This table covers 17 crystals that contain zirconium. Listed are volume per atom and density, calculated at the PBE level with VASP. The mean atomic mass needs no calculation. It is fixed by the formula.

| crystal | structure | volume per atom (Å³) | mean atomic mass (u) | density (g/cm³) |
|---|---|---|---|---|
| ZrH5 | Cmm2 | 8.15 | 16.0 | 3.3 |
| ZrGa2S2 | P4/mmm | 27.74 | 59.0 | 3.5 |
| CaZrN | P6_3/mmc | 21.40 | 48.4 | 3.8 |
| ZrSi7 | P6/mmm | 15.38 | 36.0 | 3.9 |
| ZrBr3 | C2/m | 34.83 | 82.7 | 3.9 |
| BaZrP | P-6m2 | 30.69 | 86.5 | 4.7 |
| ZrHfS3 | P4/mmm | 25.58 | 73.2 | 4.8 |
| SrZrO3 | cubic perovskite | 14.54 | 45.4 | 5.2 |
| Zr2HfSi2 | P-3m1 | 25.37 | 83.4 | 5.5 |
| Zr4Ag | F-43m | 26.99 | 94.6 | 5.8 |
| Zr5N | F-43m | 21.88 | 78.4 | 5.9 |
| ZrF3 | Cmmm | 10.18 | 37.1 | 6.0 |
| Zr2AlN3 | I4/mmm | 11.17 | 41.9 | 6.2 |
| ZrPd2Se5 | P-3m1 | 23.27 | 87.4 | 6.2 |
| ZrSn3O8 | Cmmm | 12.75 | 47.9 | 6.2 |
| ZrNbTe3 | P2_1/m | 26.32 | 113.4 | 7.2 |
| Zr2TeSe | P-6m2 | 22.04 | 97.3 | 7.3 |

Crystals with a higher mean atomic mass mostly have a larger volume per atom as well. An exception: Zr2TeSe has a mean atomic mass of 97.3 u against 59.0 u for ZrGa2S2, so the higher value, but a volume per atom of 22.04 Å³ against 27.74 Å³, which is smaller. Volume per atom is largest for ZrBr3 (34.83 Å³) and smallest for ZrH5 (8.15 Å³).